**The formation energy, density, volume per atom and band gap of crystals of space group Fm-3m that contain aluminium**

For 12 crystals of space group Fm-3m that contain aluminium, the formation energy, density, volume per atom and band gap were calculated with PBEsol using GPAW, and the results are collected in the following table.

| crystal | formation energy (eV/atom) | density (g/cm³) | volume per atom (Å³) | band gap (eV) |
|---|---|---|---|---|
| V3Al | −0.09 | 5.52 | 13.5 | 0.00 |
| AlRuBi2O6 | −1.41 | 9.38 | 11.4 | 0.00 |
| Al2SnPbO6 | −1.86 | 7.54 | 10.5 | 0.00 |
| AlOs3 | 0.27 | 17.78 | 14.0 | 0.00 |
| AlMo3 | 0.01 | 8.67 | 15.1 | 0.00 |
| AlRe3 | 0.03 | 16.99 | 14.3 | 0.00 |
| AlInFe6C2 | −0.09 | 7.71 | 10.8 | 0.00 |
| LaAl2FeO6 | −2.41 | 5.60 | 10.2 | 0.00 |
| NbAlPb2O6 | −2.21 | 8.74 | 12.0 | 2.49 |
| Cs2AlInCl6 | −1.67 | 3.47 | 29.7 | 2.58 |
| Sr2NbAlO6 | −3.10 | 5.54 | 11.7 | 3.07 |
| Ba2TaAlO6 | −3.08 | 7.61 | 12.6 | 3.56 |

As a rule, though not without exceptions, the crystals whose formation energy is higher are those whose band gap is smaller. A case that does not fit is that of Cs2AlInCl6 and LaAl2FeO6. The formation energy is −1.67 eV/atom for Cs2AlInCl6 and −2.41 eV/atom for LaAl2FeO6, and the band gap is 2.58 eV and 0.00 eV, so the crystal with the higher formation energy here has the larger band gap. Averaged over the 6 crystals that contain oxygen, the formation energy is −2.35 eV/atom. For the remaining crystals the mean is −0.26 eV/atom. The highest formation energy in the table belongs to AlOs3 (0.27 eV/atom), while Sr2NbAlO6 has the lowest (−3.10 eV/atom).